## Ionisation energy, mean nearest-neighbour distance and minimum direct gap across films with (101) faces

The following table gives ionisation energy, mean nearest-neighbour distance and minimum direct gap for 6 films with (101) faces. The values were obtained from r2SCAN+D3(BJ)-ATM calculations performed with the unnamed plane-wave code.

| crystal | crystal structure | film | ionisation energy (eV) | mean nearest-neighbour distance (Å) | minimum direct gap (eV) |
|---|---|---|---|---|---|
| SrCu2S2(101) | I4/mmm | 10.7 Å | 4.527 | 2.44 | 1.03 |
| ZrSO(101) | P4/nmm | 9.3 Å | 5.572 | 2.27 | 1.63 |
| GeO2(101) | rutile | 12.1 Å | 7.679 | 1.82 | 2.46 |
| BiVO4(101) | I4_1/a | 14.0 Å | 6.240 | 1.80 | 2.67 |
| TiO2(101) | I4_1/amd | 7.0 Å | 7.976 | 1.85 | 3.69 |
| HfO2(101) | P4_2/nmc | 11.7 Å | 7.053 | 2.06 | 4.94 |

The table shows a tendency for minimum direct gap and ionisation energy to increase together: where the minimum direct gap is larger, the ionisation energy is mostly higher. BiVO4(101) and GeO2(101) run against this tendency. The minimum direct gap of BiVO4(101) is larger (2.67 eV against 2.46 eV), yet its ionisation energy is lower (6.240 eV against 7.679 eV). The largest minimum direct gap in the table belongs to HfO2(101) (4.94 eV). The smallest belongs to SrCu2S2(101) (1.03 eV).